### Computed values of distance to the site's neighbours and substitution energy in point defects in crystals that contain sulfur

The workflow computed distance to the site's neighbours and substitution energy for 7 point defects in crystals that contain sulfur. It used vdW-DF3-opt1 as the method and Quantum ESPRESSO as the program. The results are collected in the following table.

```
crystal,crystal structure,defect,mean distance to neighbours (Å),substitution energy (eV)
SnS2,I4_1/amd,"Ca-doped, cell of 24 atoms",2.7929,-0.7
HfS2,CdI2 type,"Rh-doped, cell of 27 atoms",2.4427,4.5
Cu2ZnSnS4,I-42m,"Ti-doped, cell of 40 atoms",2.3017,-2.3
Zn2In2S5,R3m,"Cd-doped, cell of 36 atoms",2.5035,0.4
ZnCd6Se3S4,R3m,"As-doped, cell of 42 atoms",2.5778,2.4
ZnHg3Se2S2,Pmm2,"As-doped, cell of 32 atoms",2.5122,1.3
WS2,P6_3/mmc,"Si-doped, cell of 24 atoms",2.3523,4.0
```

The distance to the site's neighbours does not follow the substitution energy in any clear way here. Averaged over the 4 crystals that contain zinc, the substitution energy is 0.5 eV. Averaged over the others, it is 2.6 eV. Defect energies are given for atoms exchanged with the pure elements. The defects carry no charge.